### A table of maximum gap near the Fermi level and change in volume per atom for point defects in crystals that contain aluminium

For this part of the report we calculated the maximum gap near the Fermi level and change in volume per atom of 10 point defects in crystals that contain aluminium using LDA in VASP 6.6.1, and the results are collected in the table.

```
crystal,crystal structure,defect,max. gap near the Fermi level (eV),change in volume (%)
Al5GaSb6,P3m1,"Zn-doped, cell of 36 atoms",0.40,-0.5
AlGa4P5,R3m,"As-doped, cell of 30 atoms",1.40,0.8
Sc3AlIn2N6,C2/m,8.33% C,1.17,0.9
ScAl5N6,R3,"Sn-doped, cell of 48 atoms",3.23,1.1
Al2O3,R-3c,"Zn-doped, cell of 40 atoms",5.77,1.2
LiAlO2,R-3m,"Na-doped, cell of 64 atoms",6.65,1.5
Al4AsP3,Amm2,6.25% Pb,0.89,2.1
Al6As5P,Cm,"Sb-doped, cell of 24 atoms",1.02,2.2
AlN,wurtzite,"Cd-doped, cell of 36 atoms",3.68,2.5
Al2CdS4,spinel,"Bi-doped, cell of 28 atoms",0.95,3.0
```

For these crystals, the change in volume per atom does not follow the maximum gap near the Fermi level in any obvious way. Looking at the change in volume per atom, the two ends are Bi-doped Al2CdS4 (3.0 %) and Zn-doped Al5GaSb6 (−0.5 %).